Using the unnamed code at the r2SCAN level, we calculated the product of resistivity and mean free path, lattice parameter c and mean nearest-neighbour distance of 7 crystals of space group P4/nmm that contain nitrogen. The results are tabulated below.

| crystal | resistivity × mean free path (×10⁻¹⁶ Ω m²) | c (Å) | mean nearest-neighbour distance (Å) |
|---|---|---|---|
| RuWN | 7.5 | 8.708 | 2.302 |
| RuMoN | 7.5 | 8.538 | 2.258 |
| TaNbN | 9.7 | 8.019 | 2.236 |
| TaRuN | 11.3 | 7.930 | 2.133 |
| ZrTaN | 11.3 | 7.779 | 2.149 |
| HfNbN | 12.4 | 7.810 | 2.196 |
| CaGaN | 25.6 | 7.505 | 2.031 |

Averaged over the 3 crystals that contain ruthenium, the product of resistivity and mean free path is 8.8 ×10⁻¹⁶ Ω m². The remaining crystals average 14.8 ×10⁻¹⁶ Ω m². There is a broad tendency for a larger product of resistivity and mean free path to go with a smaller lattice parameter c. For HfNbN and ZrTaN the pattern is reversed: HfNbN has the larger product of resistivity and mean free path (12.4 ×10⁻¹⁶ Ω m² vs 11.3 ×10⁻¹⁶ Ω m²) but the larger lattice parameter c (7.810 Å vs 7.779 Å).